Volume per atom and net spin moment per atom for a set of crystals that contain carbon

Calculated volume per atom and net spin moment per atom are tabulated for 11 crystals that contain carbon. Calculations were done with PBE in VASP. No calculation was needed for the mean atomic mass, which follows directly from the formula.

```
crystal      structure  mean atomic mass (u)  volume per atom (Å³)  net moment per atom (μB)
Ta7Mn6C8          P6/m                 80.59                 11.29                      0.28
Mn3Mo3C          Fd-3m                 66.38                 12.20                      0.17
TiV2AlC2      P6_3/mmc                 33.46                 11.50                      0.00
CuHgC2O6           R-3                 38.42                 11.22                      0.10
NiMo3C2       P6_3/mmc                 61.76                 11.87                      0.00
Mn6Mo6C          Fd-3m                 70.56                 12.69                      0.17
In3Fe4C2        P4/mmm                 65.76                 13.59                      0.73
VFe10Pd12C6      F-43m                 67.53                 11.90                      0.57
Ni3SiC            Cmcm                 43.23                 10.17                      0.00
LuTiFe11C         Imm2                 60.65                 12.29                      1.51
Mn2Rh3C4      P6_3/mmc                 51.85                  9.82                      0.00
```

A tendency is seen: as the net spin moment per atom rises, the volume per atom mostly rises with it. Against this trend, the volume per atom of CuHgC2O6 (11.22 Å³) is smaller than that of NiMo3C2 (11.87 Å³), even though the net spin moment per atom of CuHgC2O6 (0.10 μB) is larger than that of NiMo3C2 (0.00 μB). The 3 crystals that contain iron have a mean net spin moment per atom of 0.94 μB, the others a mean of 0.09 μB.